### Crystals that contain cobalt compared by maximum atomic spin moment and Fermi velocity

These 9 crystals that contain cobalt are listed with their maximum atomic spin moment and Fermi velocity, which we calculated with SCAN in GPAW. The atoms sit where a prior PBEsol relaxation put them.

| crystal | structure | max. spin moment of an atom (μB) | mean Fermi velocity (×10⁵ m/s) |
|---|---|---|---|
| CoPt | CsCl type | 2.16 | 4.93 |
| TaCo | CsCl type | 1.61 | 4.87 |
| CoSi | CsCl type | 0.93 | 4.01 |
| NbCo | CsCl type | 1.64 | 5.45 |
| CoPd | CsCl type | 2.12 | 4.30 |
| CoSi | P4/mmm | 0.78 | 3.74 |
| CoOs | CsCl type | 1.72 | 5.84 |
| InCo | CsCl type | 0.98 | 5.66 |
| CoCu | CsCl type | 1.86 | 3.61 |

There is no clear pattern between maximum atomic spin moment and Fermi velocity across these crystals. The maximum atomic spin moment spans from CoSi (P4/mmm), at 0.78 μB, to CoPt, at 2.16 μB.